## Distance to the site's neighbours and change in volume per atom of point defects in crystals that contain gallium

Below are calculated values of the distance to the site's neighbours and change in volume per atom for 8 point defects in crystals that contain gallium, obtained with MACE-MPA-0 in MACE 0.3.16.

| crystal | crystal structure | defect | mean distance to neighbours (Å) | change in volume (%) |
|---|---|---|---|---|
| Al5Ga3N8 | P3m1 | 4.17% C | 1.9327 | 0.48 |
| Ga2InN3 | P3m1 | C-doped, cell of 36 atoms | 2.0076 | 0.43 |
| Ga2PN | P3m1 | 25% S, −2% biaxial strain in the (0001) plane | 2.3872 | 2.75 |
| Ga5InP6 | Cm | As-doped, cell of 24 atoms | 2.5011 | 0.93 |
| AlGaInP3 | P3m1 | S-doped, cell of 24 atoms | 2.5704 | -0.41 |
| GaInAsP | Cm | 25% Hf | 2.5728 | -0.44 |
| Ga | Cmce | Si-doped, cell of 32 atoms | 2.6690 | -0.46 |
| Ga3Pd7 | C2/m | 14.3% In | 2.9218 | 3.67 |

Across the table, the change in volume per atom ranges from -0.46 % for Si-doped Ga to 3.67 % for Ga3Pd7 with 14.3% In. No consistent trend links the distance to the site's neighbours to the change in volume per atom in these data.